Crystals of space group R3m that contain carbon: elastic constant C12 and elastic constant C13

For 13 crystals of space group R3m that contain carbon, I ran MACE-MPA-0 calculations in MACE and collected the elastic constant C12 and elastic constant C13 in the table below. The mean atomic mass follows from the formula alone and was not computed.

```
crystal	mean atomic mass (u)	C12 (GPa)	C13 (GPa)
Si4Ge4PbC	62	17.5	-81.29
Ge2PbC	91	43.6	32.31
Hf2Si3C5	50	77.9	66.60
HfSiC2	58	139.4	104.52
NbSi4C5	27	124.7	105.05
Nb2Si3C5	33	118.7	118.10
TiWSiC	68	147.5	119.39
Hf3TiC3N	79	147.5	139.52
TiMoCN	42	225.9	160.69
ZrMoCN	53	178.0	161.77
HfMoCN	75	193.0	164.00
Ta2NbVC3	77	194.5	189.72
HfTa2WC4	97	218.5	251.62
```

Of all entries, TiMoCN has the highest elastic constant C12 (225.9 GPa), while the elastic constant C12 of Si4Ge4PbC is lowest (17.5 GPa). There is a tendency for the elastic constant C13 to be higher where the elastic constant C12 is higher. An exception to this is HfSiC2 compared with Nb2Si3C5. Its elastic constant C12 is higher (139.4 GPa against 118.7 GPa), and still its elastic constant C13 (104.52 GPa) is lower than that of Nb2Si3C5 (118.10 GPa). Replacing one element by the next one down its group changes the elastic constant C12 without a consistent direction: TiMoCN 225.9 GPa, ZrMoCN 178.0 GPa, HfMoCN 193.0 GPa. Split the table into the 3 crystals that contain molybdenum and the others: the mean elastic constant C12 is 199.0 GPa for the first group and 123.0 GPa for the second.